The elastic constant C11 and Fermi velocity of crystals with the Heusler structure that contain tin

The 8 crystals with the Heusler structure that contain tin in the table below are compared by their elastic constant C11 and Fermi velocity, which were computed with the unnamed code at the PBEsol level.

```json
[
  {"crystal": "VMn2Sn", "C11 (GPa)": 316, "mean Fermi velocity (×10⁵ m/s)": 2.31},
  {"crystal": "AgPd2Sn", "C11 (GPa)": 158, "mean Fermi velocity (×10⁵ m/s)": 9.42},
  {"crystal": "LiAg2Sn", "C11 (GPa)": 82, "mean Fermi velocity (×10⁵ m/s)": 11.96},
  {"crystal": "MnNi2Sn", "C11 (GPa)": 176, "mean Fermi velocity (×10⁵ m/s)": 4.40},
  {"crystal": "Ni2CuSn", "C11 (GPa)": 170, "mean Fermi velocity (×10⁵ m/s)": 6.20},
  {"crystal": "LiCo2Sn", "C11 (GPa)": 203, "mean Fermi velocity (×10⁵ m/s)": 3.12},
  {"crystal": "LiNi2Sn", "C11 (GPa)": 131, "mean Fermi velocity (×10⁵ m/s)": 5.32},
  {"crystal": "CoRu2Sn", "C11 (GPa)": 282, "mean Fermi velocity (×10⁵ m/s)": 2.06}
]
```

In most cases, the crystals with a higher Fermi velocity are the ones whose elastic constant C11 is lower, so the two properties tend to change in opposite directions. VMn2Sn does not follow this trend, however: its Fermi velocity is higher than that of CoRu2Sn (2.31 ×10⁵ m/s against 2.06 ×10⁵ m/s), yet its elastic constant C11, 316 GPa, is higher than the 282 GPa of CoRu2Sn. At 11.96 ×10⁵ m/s, the Fermi velocity of LiAg2Sn is the highest in the table, whereas CoRu2Sn has the lowest Fermi velocity, with 2.06 ×10⁵ m/s.